Surface energy, net spin moment per atom and work function of films that contain palladium

For 14 films that contain palladium, the surface energy, net spin moment per atom and work function were calculated with PBE, using GPAW. The values are given in the table below.

```
crystal	crystal structure	film	surface energy (J/m²)	net moment per atom (μB)	work function (eV)
Ni3Pd(100)	Pmmn	4.2 Å	1.6	0.61	5.024
NiPd(110)	P4/mmm	9.6 Å	1.7	0.59	4.976
Fe2PdPt(110)	P4/mmm	3.8 Å	1.9	1.77	4.796
FeCoPd(100)	I4mm	7.0 Å	1.9	1.72	4.333
MnCoPd2(110)	Pmmm	4.4 Å	1.5	1.68	4.718
Ni3Pd2(001)	Immm	13.5 Å	1.5	0.57	4.641
MnZnPd2(110)	Pmmm	4.5 Å	1.2	1.13	4.457
Fe3Pd(111)	Cu3Au type	8.6 Å	1.8	2.20	4.679
MnAlNiPd(110)	P4mm	4.2 Å	1.4	1.07	4.498
NiAu2Pd(110)	P4/mmm	4.1 Å	1.2	0.24	5.300
MnCo2Pd(110)	P4mm	7.8 Å	2.1	1.93	4.489
Fe3Pd2Pt(110)	P4/mmm	3.8 Å	1.8	1.78	4.735
CoPd3(111)	Cu3Au type	4.5 Å	1.4	0.79	5.101
FePd(110)	P4/mmm	11.5 Å	1.8	1.69	4.535
```

A higher surface energy tends to go with a larger net spin moment per atom in this table. An exception is found in NiPd(110) and MnZnPd2(110): NiPd(110) has the higher surface energy of the two (1.7 J/m² against 1.2 J/m²), yet its net spin moment per atom is smaller than that of MnZnPd2(110) (0.59 μB against 1.13 μB). For the 5 crystals that contain nickel, the mean net spin moment per atom is 0.62 μB. For the remaining crystals it is 1.63 μB. Fe3Pd(111) is found to have the largest net spin moment per atom in the table (2.20 μB), while NiAu2Pd(110) has the smallest (0.24 μB).